**Computed volume per atom, formation energy and band gap for a set of crystals of space group Cm that contain sulfur**

For 14 crystals of space group Cm that contain sulfur, the volume per atom, formation energy and band gap were calculated with r2SCAN in VASP. The results follow. The mean atomic mass is not a computed result. It follows from the chemical formula.

| crystal | volume per atom (Å³) | mean atomic mass (u) | formation energy (eV/atom) | band gap (eV) |
|---|---|---|---|---|
| Mg5TeSe3S | 21.02 | 51.81 | -1.37 | 2.176 |
| Ga4Te2Se3S | 28.30 | 80.31 | -0.64 | 2.060 |
| AlInS3 | 21.08 | 47.60 | -0.95 | 1.974 |
| Li4Nb4SO7 | 10.38 | 33.96 | -2.45 | 1.615 |
| ZnCd4SeS4 | 24.81 | 72.22 | -0.81 | 1.418 |
| Cd5SeS4 | 26.11 | 76.93 | -0.78 | 1.361 |
| MgCd4HgSe4S2 | 27.40 | 87.88 | -0.79 | 1.140 |
| Mg2ZnCdSe2S2 | 19.38 | 56.06 | -1.07 | 1.077 |
| Na4Se5S | 24.31 | 51.89 | -0.78 | 0.916 |
| GaAgHg2Se3S | 26.28 | 105.97 | -0.39 | 0.173 |
| Cu2SnS3 | 20.08 | 57.00 | -0.36 | 0.000 |
| Cu4Hg2GePbSe2S6 | 21.85 | 80.34 | -0.31 | 0.000 |
| GaCuHg2Se3S | 24.63 | 100.43 | -0.40 | 0.000 |
| GaAuHg2Se3S | 26.02 | 117.11 | -0.32 | 0.000 |

Where the volume per atom is larger, the mean atomic mass is mostly higher too. Ga4Te2Se3S and GaAuHg2Se3S depart from this. Ga4Te2Se3S has the larger volume per atom (28.30 Å³ against 26.02 Å³), yet its mean atomic mass is lower (80.31 u against 117.11 u). Dividing the table by whether the crystals contain selenium gives 11 crystals with a mean volume per atom of 24.56 Å³ and a remainder with a mean of 17.18 Å³.